The numbers below are calculated, not measured. They give band gaps for 7 crystals of space group I-4 that contain arsenic, from mBJ runs in VASP. I didn't relax the structures with the method used here. They had been relaxed with PBEsol beforehand. The mean atomic mass column comes straight from the formula, not from the calculations.

```
crystal,band gap (eV),mean atomic mass (u)
MgCdSn2As4,0.85,84
GaIn2BAs4,1.25,76
AlGa4As5,1.81,68
Mg2SiSnAs4,1.82,62
BAsO4,6.75,25
AlAsO4,6.96,28
Al2AsPO8,7.30,24
```

If you sort by band gap, the mean atomic mass mostly drops as you go. A larger band gap tends to mean a lower mean atomic mass. BAsO4 and AlAsO4 are a counterexample. With 6.96 eV against 6.75 eV, AlAsO4 has the larger band gap. But its mean atomic mass is higher: 28 u, against 25 u for BAsO4. Of all these crystals, Al2AsPO8 has the largest band gap and MgCdSn2As4 the smallest. The values are 7.30 eV and 0.85 eV.